## Crystals of space group Cm that contain oxygen: volume per atom, density and band gap

Calculations with PBEsol in SIESTA 5.4.2 gave the volume per atom, density and band gap listed here. The table holds 11 crystals of space group Cm that contain oxygen.

| crystal | volume per atom (Å³) | density (g/cm³) | band gap (eV) |
|---|---|---|---|
| ScIn3O6 | 13.0 | 6.22 | 1.584 |
| MgSnO3 | 11.3 | 5.59 | 1.471 |
| Ti3WO8 | 11.3 | 5.59 | 0.000 |
| TiTaNbVO8 | 12.7 | 5.45 | 0.000 |
| Mg2CuGeO4 | 10.3 | 5.02 | 0.000 |
| HfTi3O8 | 12.5 | 4.99 | 2.891 |
| La2SiGeO7 | 15.1 | 4.89 | 4.161 |
| Y2SiGeO7 | 13.5 | 4.37 | 4.355 |
| Sc3GaO6 | 11.5 | 4.35 | 3.655 |
| NbVO5 | 12.9 | 4.10 | 1.536 |
| Sc2SiGeO7 | 11.9 | 3.84 | 4.493 |

The density ranges from 3.84 g/cm³ for Sc2SiGeO7 to 6.22 g/cm³ for ScIn3O6. Density and band gap tend to move in opposite directions. Where the density is higher, the band gap is usually smaller. Compare ScIn3O6 with Mg2CuGeO4. ScIn3O6 has the higher density: 6.22 g/cm³ against 5.02 g/cm³. Its band gap is larger, though: 1.584 eV against 0.000 eV.